**The maximum zone-centre phonon frequency without LO shift, mean nearest-neighbour distance and density of crystals of space group C2/m**

We have now completed rVV10 calculations in the unnamed plane-wave code for 13 crystals of space group C2/m, and the table below gives the resulting maximum zone-centre phonon frequency without LO shift, mean nearest-neighbour distance and density for each of them.

\begin{tabular}{lrrr}
\hline
crystal & max. phonon at Γ, no LO shift (cm⁻¹) & mean nearest-neighbour distance (Å) & density (g/cm³) \\
\hline
In2Bi2Sb2Te9 & 145.0 & 3.0582 & 6.592 \\
NiSbS3 & 273.1 & 2.3889 & 4.542 \\
Zr2TiWTe8 & 230.2 & 2.8322 & 6.862 \\
MgMnBr2Cl2 & 290.5 & 2.5985 & 3.420 \\
AsS2 & 448.4 & 2.2273 & 3.454 \\
Zr2TiTe6 & 223.9 & 2.8708 & 6.066 \\
B2PN & 1216.3 & 1.5663 & 2.172 \\
Pt2Sn3S10 & 326.8 & 2.5137 & 5.294 \\
NiPS3 & 530.0 & 2.1444 & 3.264 \\
TaBr3O & 784.5 & 2.3714 & 5.820 \\
PS2 & 488.0 & 2.1223 & 2.503 \\
GaTe & 261.2 & 2.5975 & 5.224 \\
MnNiBr2Cl2 & 235.3 & 2.5172 & 4.030 \\
\hline
\end{tabular}

Of all the entries, Zr2TiWTe8 shows the highest density, namely 6.862 g/cm³, and B2PN the lowest, namely 2.172 g/cm³. On the whole, crystals with a higher density also tend to have a larger mean nearest-neighbour distance, although the trend is not without exceptions. This tendency does not hold everywhere. TaBr3O has a higher density than MgMnBr2Cl2 (5.820 g/cm³ against 3.420 g/cm³), yet its mean nearest-neighbour distance of 2.3714 Å is smaller than the 2.5985 Å of MgMnBr2Cl2. If we group together the 3 crystals that contain phosphorus, their mean density comes to 2.646 g/cm³, while the other crystals average 5.130 g/cm³. Not all of the crystals considered here are necessarily accessible in practice, as calculations of this kind cannot show that, and some exist only on paper.